## Crystals that contain cadmium: calculated band gap, formation energy and mean nearest-neighbour distance

For 9 crystals that contain cadmium, the band gap, formation energy and mean nearest-neighbour distance were calculated with LDA using SIESTA 5.4.2, and the results are collected in the following table.

```
crystal               band gap (eV)  formation energy (eV/atom)  mean nearest-neighbour distance (Å)
MgCd2SeS2 (P3m1)                1.5                      -0.905                                2.484
In2Cd (antifluorite)            0.0                       0.063                                2.920
CdSnAsP (I2_12_12_1)            0.0                      -0.059                                2.549
MgCd6O7 (C2/m)                  0.0                      -1.571                                2.257
Mg2ZnCd3Te2Se4 (Cm)             0.9                      -0.652                                2.550
ZrCdO3 (R3c)                    2.7                      -2.938                                2.074
CdZnS2 (F-43m)                  1.5                      -0.767                                2.373
MgZn2CdS4 (P3m1)                1.8                      -0.976                                2.357
Li2CdAg3 (P-3m1)                0.0                      -0.216                                2.645
```

Sorting the crystals by mean nearest-neighbour distance reveals a general tendency for the formation energy to be higher where the mean nearest-neighbour distance is larger. Comparing MgCd2SeS2 with CdZnS2 shows a departure from the tendency: MgCd2SeS2 has the larger mean nearest-neighbour distance (2.484 Å versus 2.373 Å) but the lower formation energy (-0.905 eV/atom versus -0.767 eV/atom). Among all entries, the highest formation energy is found for In2Cd and the lowest formation energy for ZrCdO3, with values of 0.063 eV/atom and -2.938 eV/atom respectively.